**Crystals that contain lead: effective hole mass and maximum zone-centre phonon frequency without LO shift**

What follows are the calculated effective hole mass and maximum zone-centre phonon frequency without LO shift of 11 crystals that contain lead. The method was LDA, and the program was CP2K.

| crystal | structure | hole mass (mₑ) | max. phonon at Γ, no LO shift (cm⁻¹) |
|---|---|---|---|
| La2SnPbO6 | R-3 | 1.73 | 594.9 |
| Cd4Pb2Se3S3 | P3m1 | 1.05 | 291.2 |
| SnPbO3 | P4mm | 0.88 | 644.8 |
| Zn3PbS4 | P3m1 | 0.53 | 345.2 |
| CdPbSeS | R3m | 0.45 | 205.3 |
| PbTiO3 | P4mm | 0.43 | 659.0 |
| Pb4TeSeS2 | P3m1 | 0.38 | 229.4 |
| HgPbTe2 | P6_3mc | 0.38 | 144.4 |
| ZnPbSe2 | P3m1 | 0.37 | 228.5 |
| Pb2SeS | P3m1 | 0.20 | 161.2 |
| RbPbBr3 | cubic perovskite | 0.11 | 115.0 |

In most cases, the crystals with the higher maximum zone-centre phonon frequency without LO shift also show the larger effective hole mass. The tendency does not hold for PbTiO3 and Cd4Pb2Se3S3. Of the two, PbTiO3 has the higher maximum zone-centre phonon frequency without LO shift, at 659.0 cm⁻¹ compared with 291.2 cm⁻¹. But its effective hole mass of 0.43 mₑ is smaller than the 1.05 mₑ of Cd4Pb2Se3S3.